The net spin moment per atom, surface energy and work function shown here for 6 films with (001) faces that contain platinum were obtained by calculation, with PBEsol as the method and VASP 6.6.1 as the program.

```
crystal        crystal structure    film  net moment per atom (μB)  surface energy (J/m²)  work function (eV)
Al2CoPt(001)                P2_1   9.4 Å                     0.000                    2.4               4.671
Ni2Pt(001)                  Immm  15.5 Å                     0.568                    2.3               4.658
Ni3Pt2(001)                 C2/m   8.3 Å                     0.578                    2.5               4.931
Co3Ni2Pt(001)           I4_1/amd  15.8 Å                     1.167                    2.8               4.793
CoPt(001)                   Pmma   9.1 Å                     1.203                    2.1               5.413
Fe2CoPt(001)                Cmcm   8.1 Å                     1.952                    2.1               4.917
```

As a rule, though not a strict one, the crystals with a larger net spin moment per atom are also those with a larger work function. The tendency does not always hold. For Ni2Pt(001) the net spin moment per atom is 0.568 μB, for Al2CoPt(001) it is 0.000 μB. The work function of Ni2Pt(001) is 4.658 eV, which is smaller than the 4.671 eV of Al2CoPt(001). Of all the crystals listed, Fe2CoPt(001) has the largest net spin moment per atom (1.952 μB) and Al2CoPt(001) the smallest (0.000 μB).